Distance to the site's neighbours, substitution energy and change in volume per atom of point defects in crystals that contain cadmium

Calculations with MACE-MPA-0 in MACE provide the distance to the site's neighbours, substitution energy and change in volume per atom of the 6 point defects in crystals that contain cadmium shown in the table below.

\begin{tabular}{lrrrrr}
\hline
crystal & crystal structure & defect & mean distance to neighbours (Å) & substitution energy (eV) & change in volume (\%) \\
\hline
ScCd3 & P6\_3/mmc & W-doped, cell of 24 atoms & 3.04 & 3.574 & -3.139 \\
CdAs2 & I4\_122 & Hf-doped, cell of 24 atoms & 2.67 & 0.304 & -1.917 \\
Al2CdTe4 & I4\_1/amd & Ag-doped, cell of 28 atoms & 2.78 & 0.605 & -0.933 \\
RbScCdN2 & P-4m2 & K-doped, cell of 30 atoms & 3.14 & -0.064 & -0.831 \\
ZnCd4Se2S3 & R3m & Cl-doped, cell of 30 atoms & 2.82 & -0.050 & 1.458 \\
CdHg2Te3 & P3m1 & I-doped, cell of 24 atoms & 3.20 & -0.089 & 2.532 \\
\hline
\end{tabular}

Of the crystals listed, W-doped ScCd3 has the highest substitution energy, at 3.574 eV, and I-doped CdHg2Te3 the lowest substitution energy, at −0.089 eV. In general, the change in volume per atom decreases as the substitution energy increases, although the correspondence is not strict. Ag-doped Al2CdTe4 departs from this trend. Its substitution energy is higher than that of Hf-doped CdAs2 (0.605 eV against 0.304 eV), yet its change in volume per atom is larger (−0.933 % against −1.917 %).

All defects are taken to be neutral. Their energies are given for atoms exchanged with the pure elements.